For 19 crystals that contain sodium, the volume per atom and band gap were calculated with r2SCAN in GPAW and are given in the table. The mean atomic mass is not a calculated result but follows from the formula.

```
crystal	volume per atom (Å³)	band gap (eV)	mean atomic mass (u)
NaZnH3 (cubic perovskite)	9.55	0.00	18.3
Na2NiF6 (Fm-3m)	11.72	2.33	24.3
Na3LiCl4 (Pm-3m)	20.85	6.18	27.2
Na2TeO3 (Pma2)	16.04	3.02	36.9
NaLaCo4O8 (F-43m)	10.91	1.76	37.5
Na3TlF6 (Fm-3m)	15.96	4.20	38.7
NaCuCl2 (R-3m)	18.94	1.99	39.4
NaAlGe (P4/nmm)	21.18	0.00	40.9
NaCu4S4 (P-3m1)	16.89	0.00	45.0
NaS4I (I4_1/amd)	29.50	0.00	46.4
Na2MgZnAs2 (P-4m2)	21.38	1.08	47.6
NaSbS2 (C2/m)	23.40	0.55	52.2
NaCuAs (P6_3/mmc)	20.29	0.00	53.8
Na2SrPbS4 (I-42m)	26.08	2.08	58.6
NaBiS2 (R-3m)	23.93	1.79	74.0
NaLiHg (P-6m2)	23.19	0.00	76.8
CsNaSe (P4/nmm)	33.79	2.69	78.3
NaIn2CuTe2Se2 (C2)	30.28	0.67	91.2
NaPt3C (P6/mmm)	14.69	0.00	124.0
```

The mean atomic mass mostly increases along with the volume per atom. An exception is NaS4I: its volume per atom is larger than that of NaPt3C (29.50 Å³ against 14.69 Å³), yet its mean atomic mass is lower (46.4 u against 124.0 u). CsNaSe has the largest volume per atom of the table, 33.79 Å³, and NaZnH3 the smallest, 9.55 Å³.